**Calculated ionisation energy, electron affinity and minimum direct gap of films with (100) faces that contain phosphorus**

Below are 12 films with (100) faces that contain phosphorus. For each, the ionisation energy, electron affinity and minimum direct gap were calculated. The calculations used HSE06 in VASP 6.6.1. Relaxation of the structures was done first, with PBEsol.

```
crystal,crystal structure,film,ionisation energy (eV),electron affinity (eV),minimum direct gap (eV)
Ca4P2O(100),I4/mmm,11.1 Å,3.2,2.51,0.7
Ga2InSb2P(100),I-4m2,4.3 Å,4.9,3.85,1.1
Al5As3P2(100),I-4m2,5.9 Å,5.9,4.99,1.1
Al2Ga2InP5(100),I-4m2,5.9 Å,5.7,4.88,1.2
Ga5Sb3AsP(100),–,"8 Å, P at the surface",5.2,3.74,1.4
In5As2P3(100),I-4m2,8.4 Å,5.5,3.67,1.8
In3SbP2(100),Imm2,8.6 Å,5.4,3.55,1.9
Al3Sb2P(100),Cmc2_1,12.5 Å,5.6,3.74,1.9
Al6SbAsP4(100),–,"8 Å, Sb at the surface",6.0,4.08,2.3
In3As2P(100),Imm2,4.3 Å,5.6,3.32,2.3
Al5As4P(100),I-4m2,4.0 Å,6.1,3.44,2.9
Al3As2P(100),I-4m2,4.0 Å,6.2,3.51,2.9
```

The ionisation energy is highest for Al3As2P(100) and lowest for Ca4P2O(100). The values are 6.2 eV and 3.2 eV. Where the ionisation energy is higher, the minimum direct gap is mostly larger too.

Al5As3P2(100) is an exception. Its ionisation energy is higher than that of In3SbP2(100), 5.9 eV against 5.4 eV. Yet its minimum direct gap is smaller, 1.1 eV against 1.9 eV. The crystals that contain aluminium number 6. They have a mean ionisation energy of 5.9 eV. For the rest it is 5.0 eV. The ionisation energy is almost equal for Al5As3P2(100) (5.9 eV) and Al6SbAsP4(100) (6.0 eV). The minimum direct gap is not: 1.1 eV for Al5As3P2(100), 2.3 eV for Al6SbAsP4(100).